**Outward shift of the neighbours, defect formation energy and maximum shift of a host atom for a set of caesium vacancies**

Below are outward shift of the neighbours, defect formation energy and maximum shift of a host atom for 10 caesium vacancies, as obtained from calculations with MACE-MPA-0 in MACE.

\begin{tabular}{lrrrrr}
\hline
crystal & crystal structure & defect & mean outward shift of neighbours (Å) & defect formation energy (eV) & max. shift of a host atom (Å) \\
\hline
CsCaH3 & R-3m & Cs vacancy, −1\% biaxial strain in the (111) plane, cell of 44 atoms & 0.13 & 2.298 & 0.166 \\
Cs2RbI3 & I4/mmm & Cs vacancy, cell of 29 atoms & 0.12 & 2.334 & 0.177 \\
CsI & rock salt & Cs vacancy, cell of 31 atoms & 0.09 & 2.236 & 0.091 \\
Cs3NbO8 & I-42m & Cs vacancy (8-fold site), cell of 47 atoms & 0.06 & 2.780 & 0.115 \\
CsSb2S4 & P-1 & Cs vacancy, cell of 27 atoms & 0.04 & 2.720 & 0.414 \\
CsOs2O6 & Fd-3m & Cs vacancy, cell of 35 atoms & 0.03 & 3.139 & 0.107 \\
Cs2Se5 & P2\_12\_12\_1 & Cs vacancy (9-fold site), cell of 27 atoms & 0.03 & 2.562 & 0.469 \\
CsLuS2 & P6\_3/mmc & Cs vacancy, cell of 31 atoms & 0.02 & 1.869 & 0.033 \\
CsPt2Se3 & R-3m & Cs vacancy, cell of 23 atoms & 0.00 & 2.318 & 0.076 \\
CsMn2P2 & I4/mmm & Cs vacancy, cell of 24 atoms & -0.05 & 0.991 & 0.300 \\
\hline
\end{tabular}

Within this set, defect formation energy does not follow maximum shift of a host atom in any clear way. Of all entries, the Cs vacancy in Cs2Se5 shows the largest maximum shift of a host atom (0.469 Å) and the Cs vacancy in CsLuS2 the smallest (0.033 Å).

The energies below are for neutral defects and assume that atoms are exchanged with the pure elements.